The table lists the longitudinal speed of sound, band gap and density of 7 crystals that contain selenium. The values were calculated with vdW-DF-cx in SIESTA.

| crystal | structure | longitudinal speed of sound (km/s) | band gap (eV) | density (g/cm³) |
|---|---|---|---|---|
| MgZn4Se2S3 | R3m | 4.804 | 1.8 | 4.06 |
| Zn4Te3Se | P-43m | 4.025 | 1.1 | 5.42 |
| Mg3Te2Se | Immm | 4.754 | 0.6 | 4.56 |
| SeS | C2 | 3.738 | 0.6 | 4.09 |
| OsSnSe | Pmn2_1 | 4.740 | 0.6 | 10.68 |
| Pb2SeS | R-3m | 3.487 | 0.4 | 7.81 |
| PbSe | NiAs type | 3.234 | 0.0 | 8.00 |

MgZn4Se2S3 has the highest longitudinal speed of sound in the table (4.804 km/s). The lowest belongs to PbSe (3.234 km/s). The table shows a tendency. The larger the band gap, the higher the longitudinal speed of sound, in most cases. Compare Zn4Te3Se and Mg3Te2Se. The band gap is 1.1 eV for Zn4Te3Se and 0.6 eV for Mg3Te2Se. The longitudinal speed of sound is 4.025 km/s for Zn4Te3Se and 4.754 km/s for Mg3Te2Se. So Zn4Te3Se has the larger band gap but the lower longitudinal speed of sound.